**Distance to the site's neighbours and substitution energy of bromine-doped crystals**

Calculations with PBE+D3(BJ) in the unnamed code gave the distance to the site's neighbours and substitution energy of the 9 bromine-doped crystals listed here.

| crystal | crystal structure | defect | mean distance to neighbours (Å) | substitution energy (eV) |
|---|---|---|---|---|
| SiSe2 | Ibam | Br-doped, cell of 36 atoms | 2.490 | 0.94 |
| CaCl2 | R-3m | Br-doped, cell of 48 atoms | 2.885 | 0.42 |
| Ga2In2Se3S | P3m1 | Br-doped, cell of 32 atoms | 2.757 | 0.70 |
| WSeS | C2/m | Br-doped, cell of 24 atoms | 2.621 | 1.99 |
| Ga2TeSe | P3m1 | Br-doped, cell of 48 atoms | 2.724 | 0.74 |
| SnSeS | P3m1 | Br-doped, cell of 27 atoms | 2.897 | −0.16 |
| Nb2W2Se3S5 | P3m1 | Br-doped, cell of 36 atoms | 2.630 | −0.62 |
| NbSbS4 | P-6m2 | Br-doped, cell of 24 atoms | 2.946 | −0.78 |
| W2SeS3 | P-3m1 | Br-doped, cell of 36 atoms | 2.641 | 1.37 |

Distance to the site's neighbours and substitution energy tended to move in opposite directions: where the distance to the site's neighbours was larger, the substitution energy was mostly lower. Against this tendency, the substitution energy of Br-doped Ga2In2Se3S (0.70 eV) was higher than that of Br-doped Nb2W2Se3S5 (−0.62 eV), even though its distance to the site's neighbours was larger (2.757 Å against 2.630 Å). The distance to the site's neighbours of Br-doped Nb2W2Se3S5 (2.630 Å) was close to that of Br-doped W2SeS3 (2.641 Å). Their substitution energy, however, was clearly different, at −0.62 eV and 1.37 eV.

Each defect was neutral, and its energy was calculated for atoms exchanged with the pure elements.